### Minimum direct gap and effective hole mass, calculated for crystals that contain oxygen

Calculated with LDA in VASP, the minimum direct gap and effective hole mass of 14 crystals that contain oxygen are listed here. All calculations use structures relaxed with r2SCAN. Mean atomic mass needs no calculation and is derived from the formula.

| crystal | structure | minimum direct gap (eV) | hole mass (mₑ) | mean atomic mass (u) |
|---|---|---|---|---|
| BaCaTi2O6 | Amm2 | 2.287 | 1.28 | 37 |
| HfSi2SnO8 | Imm2 | 2.920 | 1.57 | 40 |
| Ba2HfTiO6 | P4/mmm | 1.869 | 1.22 | 60 |
| LuNbO4 | P-4m2 | 1.942 | 1.48 | 55 |
| Ca2TaAlO6 | Fm-3m | 3.492 | 1.12 | 38 |
| NbAsO4 | P-1 | 2.182 | 1.99 | 39 |
| MgZn4O5 | I-4m2 | 1.038 | 0.63 | 37 |
| SrTiAl2O6 | R32 | 1.902 | 1.30 | 29 |
| LiNbO3 | R-3 | 3.930 | 1.73 | 30 |
| BaZr2PbO6 | I-42m | 3.323 | 1.17 | 62 |
| YNbO4 | P-4m2 | 2.054 | 1.39 | 41 |
| BaSrTi2O6 | Pmm2 | 2.016 | 1.18 | 42 |
| BaCaZr2O6 | I-42m | 3.648 | 1.30 | 46 |
| NbAlO4 | Pbcn | 2.794 | 1.42 | 31 |

In these data, effective hole mass does not follow minimum direct gap in any clear way. The effective hole mass averages 1.60 mₑ among the 5 crystals that contain niobium and 1.20 mₑ among the rest. Of all entries, NbAsO4 has the largest effective hole mass (1.99 mₑ) and MgZn4O5 the smallest (0.63 mₑ).